# Lattice parameter a and density calculated for crystals of the Cu3Au type

I calculated the lattice parameter a and density of 15 crystals of the Cu3Au type with PBE+D3(BJ), using VASP, and collected the results in the following table.

```
crystal  a (Å)  density (g/cm³)
In3As     4.60              7.1
AlNi3     3.52              7.7
Al3Pd     3.91              5.2
ZnGe3     4.15              6.6
Ca3Lu     5.28              3.3
CuAu3     3.99             17.1
InAg3     4.16             10.1
YPt3      4.07             16.6
InSb3     4.73              7.5
Ag3Au     4.07             12.8
AgAu3     4.09             17.0
TiRh3     3.81             10.7
Sn3O      4.39              7.3
ScAl3     4.05              3.1
ScGa3     4.05              6.3
```

Ca3Lu came out with the largest lattice parameter a, 5.28 Å, and AlNi3 with the smallest lattice parameter a, 3.52 Å. I looked for a link between density and lattice parameter a but found none that was clear in these data. The mean lattice parameter a was 3.83 Å for the 3 crystals that contain aluminium and 4.28 Å for the remaining ones.